For 6 crystals of space group R3m that contain sulfur, we calculated the band gaps with SCAN, using GPAW. The results are collected in the table below. The crystal structures had been relaxed with PBE before these calculations. The mean atomic mass needs no calculation, since it follows from the chemical formula alone.

| crystal | mean atomic mass (u) | band gap (eV) |
|---|---|---|
| Pt3Pb2TeS | 165.6 | 0.0 |
| Pt3Sn2TeS | 140.3 | 0.0 |
| Pb2SeS | 131.4 | 0.8 |
| HgPbSeS | 129.7 | 0.2 |
| MgPbSeS | 85.6 | 1.1 |
| MgZnSeS | 50.2 | 2.1 |

In general, the mean atomic mass is lower where the band gap is larger, with some exceptions. An example that departs from the trend is Pb2SeS. Its band gap of 0.8 eV lies above the 0.2 eV of HgPbSeS, yet its mean atomic mass is higher: 131.4 u against 129.7 u.